**Calculated maximum zone-centre phonon frequency without LO shift, volume per atom and density of crystals that contain selenium**

Listed are 19 crystals that contain selenium together with their maximum zone-centre phonon frequency without LO shift, volume per atom and density. The numbers come from calculations with LDA, run in CP2K 2026.2.

```
crystal	max. phonon at Γ, no LO shift (cm⁻¹)	volume per atom (Å³)	density (g/cm³)
SnPb3Se4 (Pm-3m)	101.6	26.64	8.23
Pb2TeSe (R-3m)	126.7	29.46	8.75
Ge4Te3Se (C2/m)	171.8	24.34	6.42
Hg4TeSe3 (Pmm2)	177.7	29.51	8.21
GeBi2Se4 (R-3m)	201.2	24.30	7.87
InAgSe2 (I-42d)	211.4	26.68	5.92
ZnHgSe2 (P3m1)	218.2	24.84	7.09
ZnCd3Se4 (Pm)	218.3	26.00	5.74
Cu2ZnSnSe4 (I-4)	227.9	22.15	5.88
Sn6SeS5 (P-3m1)	229.4	23.47	5.61
Cu2ZnSnSe4 (I-42m)	231.1	22.15	5.88
ZrSe (NiAs type)	234.0	18.93	7.47
Zn4TeSe3 (P3m1)	246.3	23.17	5.61
Hg5Se2S3 (R3m)	281.5	26.09	8.00
Mo2Te3Se (P3m1)	317.6	23.41	7.73
Ga4TeSe2S (R3m)	318.0	24.16	5.12
Zn4TeSeS2 (P3m1)	341.3	21.53	5.13
ZnAlGaSe4 (I-4)	375.0	22.92	4.95
Al4TeSe2S (R3m)	461.8	24.55	3.60
```

The density mostly runs against the maximum zone-centre phonon frequency without LO shift. Crystals whose maximum zone-centre phonon frequency without LO shift is higher generally show a lower density. There are exceptions, Mo2Te3Se among them. Its maximum zone-centre phonon frequency without LO shift (317.6 cm⁻¹) is higher than that of ZnCd3Se4 (218.3 cm⁻¹), while its density (7.73 g/cm³) is higher than that of ZnCd3Se4 (5.74 g/cm³). The 3 crystals that contain mercury have a mean density of 7.77 g/cm³. The others average 6.24 g/cm³.